The table lists density and band gap for 7 crystals that contain sulfur, calculated at the PBEsol+U level with VASP. Values of mean atomic mass come from the chemical formula rather than from the calculations.

| crystal | density (g/cm³) | band gap (eV) | mean atomic mass (u) |
|---|---|---|---|
| Ge2TeS (P4/mmm) | 5.6 | 0.0 | 76.23 |
| Zn2TeS (R3m) | 5.3 | 0.5 | 72.60 |
| AlAuS2 (I-42d) | 5.9 | 0.7 | 72.02 |
| Pb2SeS (P3m1) | 6.6 | 1.1 | 131.36 |
| AlGaCu2S4 (I-4) | 4.0 | 1.7 | 44.00 |
| AlCuS2 (I-42d) | 3.5 | 2.3 | 38.66 |
| MgS (wurtzite) | 2.1 | 3.3 | 28.18 |

A higher mean atomic mass generally goes with a smaller band gap across these crystals. Pb2SeS and Zn2TeS go against this tendency: Pb2SeS has the higher mean atomic mass (131.36 u against 72.60 u), yet its band gap is larger (1.1 eV against 0.5 eV). The band gap ranges from 0.0 eV for Ge2TeS to 3.3 eV for MgS.